Crystals of two elements: densities of states near the Fermi level

Take 13 crystals of two elements. Their densities of states near the Fermi level were worked out with HISS in the unnamed code, and that is what the table shows. The mean atomic mass column is different from the others, since it comes straight from the formula rather than from any calculation.

```
crystal           DOS within 0.2 eV of the Fermi level (states/eV per atom)  mean atomic mass (u)
Al7Cu (Cmmm)                                                           0.27                    32
TiAl2 (Cmcm)                                                           0.38                    34
Al7Ag (Cmmm)                                                           0.27                    37
AlNi (CsCl type)                                                       0.27                    43
LiNi8 (I4/mmm)                                                         0.22                    53
MoB (I4_1/amd)                                                         0.26                    53
Ti5Cu3 (P4/mmm)                                                        0.47                    54
V3Ge (Pm-3n)                                                           0.73                    56
CoCu (CsCl type)                                                       0.34                    61
WP2 (Cmc2_1)                                                           0.13                    82
WB (I4_1/amd)                                                          0.23                    97
Nb2W (I4/mmm)                                                          0.85                   123
NbAu3 (P4/mmm)                                                         0.44                   171
```

Nb2W comes out with the highest density of states near the Fermi level in the table, 0.85 states/eV per atom, while WP2 has the lowest, 0.13 states/eV per atom. As far as this table goes, the mean atomic mass and the density of states near the Fermi level have no clear connection.